Calculations with HSE06@PBE in GPAW give the band gaps for the 16 crystals that contain zinc in the table below. The atomic positions and cell shapes come from an earlier relaxation with PBEsol. Unlike the other columns, the mean atomic mass needs no calculation of this kind, since the formula alone fixes it.

```
crystal         structure  band gap (eV)  mean atomic mass (u)
Hf2ZnO5              Cmcm           5.81                  62.8
K3ZnCl5            I4/mcm           5.68                  40.0
ZnSiN2             Pna2_1           4.98                  30.4
Li2ZnGeO4            C2/m           4.49                  27.0
MgZn3O4             I-42m           3.12                  35.6
MgZnSe2                Cm           2.83                  61.9
Mg2ZnCdS4            C2/m           2.29                  44.3
Zn6Te4SeS              C2           2.00                  84.5
LiZnN        half-Heusler           1.92                  28.8
BaZnTeSe              R3m           1.73                 102.3
Zn3CdHgTe5             Cm           1.45                 114.7
Zn3HgTe4             Amm2           1.41                 113.4
Zn2Cd2TeSe3          P3m1           1.35                  90.0
ZnCd2Te2S            P3m1           1.02                  96.2
ZnPbTeSe             P3m1           0.97                 119.8
Zn3PbTe4           P6_3mc           0.81                 114.2
```

On the whole, the mean atomic mass is lower where the band gap is larger, although this is a tendency and not a strict rule. Hf2ZnO5 and LiZnN go against this. Although Hf2ZnO5 has the larger band gap of the two (5.81 eV and 1.92 eV), its mean atomic mass of 62.8 u is higher than the 28.8 u of LiZnN. Of the crystals in the table, 8 contain tellurium. Their mean band gap is 1.34 eV, while that of the others is 3.89 eV. The band gap ranges from 0.81 eV for Zn3PbTe4 up to 5.81 eV for Hf2ZnO5.